Given: the minimum direct gap and formation energy of 10 crystals that contain tellurium, as calculated with PBE+D3(BJ) in VASP. The mean atomic mass is not a calculated result. It follows from the formula. These results say nothing about whether each crystal can be made. Some exist only on paper.

| crystal | minimum direct gap (eV) | mean atomic mass (u) | formation energy (eV/atom) |
|---|---|---|---|
| Cu2BiSbTe4 (P2_1/m) | 0.6 | 121.03 | -0.0399 |
| As2Te2Se (R-3m) | 0.2 | 96.80 | -0.0702 |
| Sb8Te3Se9 (Pm) | 0.6 | 103.38 | -0.2141 |
| WTeSe (P-6m2) | 0.7 | 130.14 | -0.2834 |
| Ga7InTe8 (P3m1) | 0.3 | 101.48 | -0.2921 |
| In8Te2Se3S3 (P3m1) | 0.2 | 94.18 | -0.4388 |
| BiTeI (P6_3mc) | 1.2 | 154.49 | -0.4974 |
| W4Te3S5 (Cm) | 1.0 | 106.54 | -0.5945 |
| Al8Te2Se3S3 (P3m1) | 1.1 | 50.26 | -0.6119 |
| LaAgTeSe (R3m) | 1.7 | 113.34 | -1.0896 |

Crystals with a higher formation energy mostly have a smaller minimum direct gap. The tendency does not hold for Cu2BiSbTe4 against In8Te2Se3S3. With a formation energy of -0.0399 eV/atom against -0.4388 eV/atom, Cu2BiSbTe4 still has a minimum direct gap of 0.6 eV, which is larger than the 0.2 eV of In8Te2Se3S3. The formation energy ranges from -1.0896 eV/atom for LaAgTeSe to -0.0399 eV/atom for Cu2BiSbTe4.